For 6 point defects in crystals that contain tungsten, we calculated the maximum atomic spin moment and density of states near the Fermi level with PBEsol, using VASP 6.6.1, and collect the results in the following table.

<table>
<tr><th>crystal</th><th>crystal structure</th><th>defect</th><th>max. spin moment of an atom (μB)</th><th>DOS within 0.4 eV of the Fermi level (states/eV per atom)</th></tr>
<tr><td>WSiGe</td><td>Amm2</td><td>25% Mn</td><td>0.9</td><td>0.3</td></tr>
<tr><td>Mn3W3C</td><td>Fd-3m</td><td>Mn vacancy (12-fold site), cell of 27 atoms</td><td>0.0</td><td>1.0</td></tr>
<tr><td>WSi2</td><td>I4/mmm</td><td>25% Fe</td><td>2.3</td><td>0.7</td></tr>
<tr><td>WN</td><td>P6_3/mmc</td><td>Mn-doped, cell of 32 atoms</td><td>2.9</td><td>0.4</td></tr>
<tr><td>ReW</td><td>Cmmm</td><td>6.25% Mn</td><td>2.6</td><td>0.8</td></tr>
<tr><td>Ba2CoWO6</td><td>Fm-3m</td><td>16.7% N</td><td>1.9</td><td>0.4</td></tr>
</table>

For these crystals, the maximum atomic spin moment and the density of states near the Fermi level appear to vary independently of each other. At the two ends of the range in density of states near the Fermi level are the Mn vacancy in Mn3W3C, with 1.0 states/eV per atom, and WSiGe with 25% Mn, with 0.3 states/eV per atom.